# Volume per atom, formation energy and maximum zone-centre phonon frequency without LO shift for crystals that contain selenium

Calculations with PET-OMat-S+D3(BJ) in UPET 0.3.1 gave the volume per atom, formation energy and maximum zone-centre phonon frequency without LO shift shown here. The table contains 7 crystals that contain selenium. Whether all of these crystals can be produced is not settled by these calculations. Some are known only as computed structures.

<table>
<tr><th>crystal</th><th>structure</th><th>volume per atom (Å³)</th><th>formation energy (eV/atom)</th><th>max. phonon at Γ, no LO shift (cm⁻¹)</th></tr>
<tr><td>Mo3TeSe4S</td><td>Cm</td><td>20.18</td><td>-0.659</td><td>398</td></tr>
<tr><td>Ga3InSe4</td><td>P3m1</td><td>25.60</td><td>-0.523</td><td>292</td></tr>
<tr><td>WMoTe2Se2</td><td>Pmn2_1</td><td>22.97</td><td>-0.337</td><td>288</td></tr>
<tr><td>Sn4Se7S</td><td>Cm</td><td>25.40</td><td>-0.398</td><td>277</td></tr>
<tr><td>Sb6Te4Se3S2</td><td>Cm</td><td>28.19</td><td>-0.213</td><td>201</td></tr>
<tr><td>LaInSe3</td><td>Pnma</td><td>26.06</td><td>-1.265</td><td>201</td></tr>
<tr><td>CdSe</td><td>wurtzite</td><td>28.73</td><td>-0.551</td><td>186</td></tr>
</table>

Among these crystals, the maximum zone-centre phonon frequency without LO shift is highest for Mo3TeSe4S (398 cm⁻¹). It is lowest for CdSe (186 cm⁻¹). The volume per atom and the maximum zone-centre phonon frequency without LO shift tend to move in opposite directions. Where the volume per atom is larger, the maximum zone-centre phonon frequency without LO shift is mostly lower. Ga3InSe4 and WMoTe2Se2 go against this tendency. Ga3InSe4 has the larger volume per atom of the two (25.60 Å³ against 22.97 Å³). Yet its maximum zone-centre phonon frequency without LO shift is higher (292 cm⁻¹ against 288 cm⁻¹).